Each row is one of 12 crystals that contain silicon. The columns give the shear modulus and volume per atom. These are calculated values, obtained with PET-OMAD-S+D3(BJ) in UPET 0.3.1.

```
crystal       structure  shear modulus (GPa)  volume per atom (Å³)
Si2GeS6              C2                 16.0                 20.38
Zr3Si3N8            P-6                 17.7                 13.02
Hf3Si3N8            P-6                 43.2                 13.15
ZnSiAsP             P-4                 47.3                 19.41
Hf2Si3C5           P3m1                 47.7                 12.22
HfSiC2           P6_3mc                 59.1                 12.80
Zn4SiGeSn2N8         P1                 79.7                 11.81
ZrHfSi2Se2         Imma                 85.0                 17.11
SiSnC2           P6_3mc                100.9                 12.82
Si4SnC5            P3m1                148.7                 11.20
HfSi2GeO8            Pm                152.5                  9.22
Si7GeC8              Pm                174.0                 10.35
```

Crystals with a higher shear modulus mostly have a smaller volume per atom. There are exceptions. Compare ZrHfSi2Se2 and Hf2Si3C5. ZrHfSi2Se2 has the higher shear modulus, 85.0 GPa against 47.7 GPa. But its volume per atom is larger, 17.11 Å³ against 12.22 Å³.

ZnSiAsP and Hf2Si3C5 are close in shear modulus, with 47.3 GPa and 47.7 GPa. Still, their values of volume per atom are far apart, 19.41 Å³ and 12.22 Å³. The largest volume per atom belongs to Si2GeS6 (20.38 Å³). The smallest volume per atom belongs to HfSi2GeO8 (9.22 Å³).